# Calculated maximum gap near the Fermi level, outward shift of the neighbours and maximum shift of a host atom: point defects in crystals that contain antimony

In CP2K 2026.2, we ran PBE calculations on 10 point defects in crystals that contain antimony. The table holds the resulting maximum gap near the Fermi level, outward shift of the neighbours and maximum shift of a host atom.

| crystal | crystal structure | defect | max. gap near the Fermi level (eV) | mean outward shift of neighbours (Å) | max. shift of a host atom (Å) |
|---|---|---|---|---|---|
| Sb4Te5Se | – | Se-on-Te antisite (site 2 of 3), sheet, cell of 20 atoms | 0.538 | -0.028 | 0.051 |
| BiSbTe2Se | – | Te vacancy (next to 1 Bi and 2 Sb), sheet, cell of 19 atoms | 0.391 | -0.082 | 0.200 |
| InSb | zinc blende | Sb vacancy, cell of 31 atoms | 0.224 | -0.335 | 0.335 |
| ScAlSb2 | R3m | Sc-on-Al antisite, cell of 28 atoms | 0.992 | 0.130 | 0.168 |
| Ga3Sb2As | Imm2 | As-on-Ga antisite (next to 2 As and 2 Sb), cell of 30 atoms | 0.249 | 0.108 | 0.219 |
| Al2SbAs | R3m | Sb-on-Al antisite (next to 3 As and 1 Sb), cell of 28 atoms | 0.713 | 0.267 | 0.333 |
| Al3SbAs2 | P3m1 | Al vacancy (next to 4 As), cell of 23 atoms | 0.695 | -0.140 | 0.166 |
| Sb2TeSeS | – | Te vacancy (6-fold site), sheet, cell of 19 atoms | 0.858 | -0.086 | 0.618 |
| SbAsTe2S | – | Sb-on-Te antisite (3-fold site), sheet, cell of 35 atoms | 1.002 | -0.220 | 0.448 |
| GeBiSbTe4 | – | Ge vacancy, sheet, cell of 27 atoms | 0.303 | -0.075 | 0.253 |

In this table, the maximum shift of a host atom and the maximum gap near the Fermi level show no clear relation.